Below are calculated mean nearest-neighbour distance and minimum direct gap for 7 crystals that contain zirconium. The method throughout is r2SCAN-L, and the code is VASP.

```
crystal                mean nearest-neighbour distance (Å)  minimum direct gap (eV)
CaZrF6 (Fm-3m)                                        2.05                    7.053
Zr2SiGeO8 (I-4m2)                                     1.76                    4.973
SrZrO3 (R-3c)                                         2.18                    3.959
MgZrN2 (P3m1)                                         2.08                    3.134
ZrPtGe (half-Heusler)                                 2.68                    1.933
Zr2HfSiC4 (P3m1)                                      2.06                    1.405
ZrGaAu (half-Heusler)                                 2.72                    0.714
```

Crystals with a larger minimum direct gap tend to have a smaller mean nearest-neighbour distance, though this is a tendency and not a strict rule. An exception to watch for is SrZrO3. Its minimum direct gap of 3.959 eV is above the 1.405 eV of Zr2HfSiC4, and still its mean nearest-neighbour distance (2.18 Å) is larger than that of Zr2HfSiC4 (2.06 Å).